### Calculated lattice parameter a and density for crystals of space group I4_1/amd that contain germanium

I ran PET-OMat-S calculations in UPET for 7 crystals of space group I4_1/amd that contain germanium, and the table gives the resulting lattice parameter a and density.

```
crystal  a (Å)  density (g/cm³)
GeO2      3.76              5.3
Si2Ge     3.93              3.3
LiGe      4.07              4.1
BaGe2     4.80              5.4
Ge        5.10              6.2
Cu2GeO4   5.60              5.5
Pt4SiGe   5.65             14.9
```

- The smallest lattice parameter a belonged to GeO2 (3.76 Å) and the largest lattice parameter a to Pt4SiGe (5.65 Å).
- There was a general tendency for a larger lattice parameter a to go with a higher density.
- One exception was Si2Ge: its lattice parameter a was larger than that of GeO2 (3.93 Å against 3.76 Å), yet its density was lower (3.3 g/cm³ against 5.3 g/cm³).